Please find below the band gaps of 7 crystals that contain aluminium, which I calculated with PBE in GPAW. The mean atomic mass follows from the formula alone and was not calculated.

```
crystal,structure,band gap (eV),mean atomic mass (u)
AlGaAg2S4,I-42m,0.908,55.09
Y6AlGaN8,C2/m,0.516,46.39
NbAlW3N5,P3m1,0.000,74.14
AlGa3S6,Cm,1.130,42.85
KScTaAlO6,P4mm,2.090,38.80
AlGaIn2Sb4,Pmm2,0.000,101.67
Al2CoAu,Heusler,0.000,77.47
```

The band gap and the mean atomic mass tend to move in opposite directions: crystals with a larger band gap mostly show a lower mean atomic mass. An exception can be seen in AlGaAg2S4, whose band gap (0.908 eV) is larger than that of Y6AlGaN8 (0.516 eV), while its mean atomic mass (55.09 u) is higher than that of Y6AlGaN8 (46.39 u).